The table below lists the density of states near the Fermi level and substitution energy of 13 point defects in crystals that contain vanadium, calculated with PBE+D3(BJ) in GPAW 26.7.0.

| crystal | crystal structure | defect | DOS within 0.4 eV of the Fermi level (states/eV per atom) | substitution energy (eV) |
|---|---|---|---|---|
| VWTe2S2 | P-6m2 | Br-doped, cell of 24 atoms | 0.39 | −1.0 |
| VSbS4 | P-6m2 | Pb-doped, cell of 24 atoms | 0.58 | 0.6 |
| VMoSe4 | P-6m2 | Cr-doped, cell of 24 atoms | 0.30 | 0.7 |
| VMoS4 | P-6m2 | W-doped, cell of 24 atoms | 0.29 | 0.1 |
| VBiS4 | P-6m2 | Pb-doped, cell of 24 atoms | 0.68 | 0.2 |
| VWS4 | P-6m2 | Nb-doped, cell of 24 atoms | 0.40 | −0.6 |
| VWSe2S2 | P-6m2 | P-doped, cell of 24 atoms | 0.37 | 1.3 |
| NbVSe4 | P-6m2 | Ge-doped, cell of 24 atoms | 0.57 | 3.8 |
| NbVS4 | P-6m2 | Co-doped, cell of 24 atoms | 0.57 | 1.8 |
| VW2MoS8 | Pmm2 | Re-doped, cell of 24 atoms | 0.24 | 1.0 |
| VInP2I2 | P-6m2 | Cl-doped, cell of 24 atoms | 0.51 | −0.5 |
| VSe2 | CdI2 type | Cl-doped, cell of 27 atoms | 0.61 | −1.0 |
| ScVTe2Se2 | P-6m2 | Sb-doped, cell of 24 atoms | 0.68 | 1.5 |

No clear relation between the substitution energy and the density of states near the Fermi level is apparent in this table. A mean density of states near the Fermi level of 0.28 states/eV per atom is found for the 3 crystals that contain molybdenum, against 0.54 states/eV per atom for all others in the table. Only neutral defects are treated, and the energies assume exchange of atoms with the pure elements.